Listed below are 14 point defects in crystals that contain arsenic together with their change in volume per atom and substitution energy. The values come from PET-OMAD-S calculations performed in UPET.

| crystal | crystal structure | defect | change in volume (%) | substitution energy (eV) |
|---|---|---|---|---|
| Ca2AlCd2As | P-6 | Pb-doped, cell of 36 atoms | 1.49 | 0.713 |
| Ag3AsSe4 | I-42m | Cd-doped, cell of 32 atoms | 0.95 | -0.840 |
| La2Zn2SbAsO2 | P4mm | Cd-doped, cell of 32 atoms | 0.95 | 0.226 |
| AlInSbAs | R3m | Ge-doped, cell of 28 atoms | 0.87 | 1.145 |
| SrPd2As2 | P4/mmm | Zn-doped, cell of 30 atoms | 0.29 | 0.475 |
| Al4AsP3 | R3m | Ge-doped, cell of 32 atoms | 0.29 | 1.742 |
| Ga4AsP3 | P-43m | Ge-doped, cell of 32 atoms | 0.19 | 1.203 |
| LaZnAgAs2 | P3m1 | Au-doped, cell of 30 atoms | 0.06 | -0.045 |
| GaIn2As3 | P3m1 | Si-doped, cell of 36 atoms | -0.21 | 1.304 |
| Nb2AsP | Cm | Ti-doped, cell of 24 atoms | -0.22 | -0.305 |
| Al3GaBiAs3 | R3m | Zn-doped, cell of 32 atoms | -0.31 | 0.249 |
| Ti4As3 | I-43d | Si-doped, cell of 28 atoms | -0.33 | 0.402 |
| Ru4AsP | P4mm | Zn-doped, cell of 24 atoms | -0.42 | 1.279 |
| Y4As2S3 | P-6m2 | Hf-doped, cell of 27 atoms | -1.87 | 1.295 |

The changes in volume per atom and substitution energies listed here do not follow each other in any evident way.

All defects considered here are neutral. Their energies are given for atoms exchanged with the pure elements.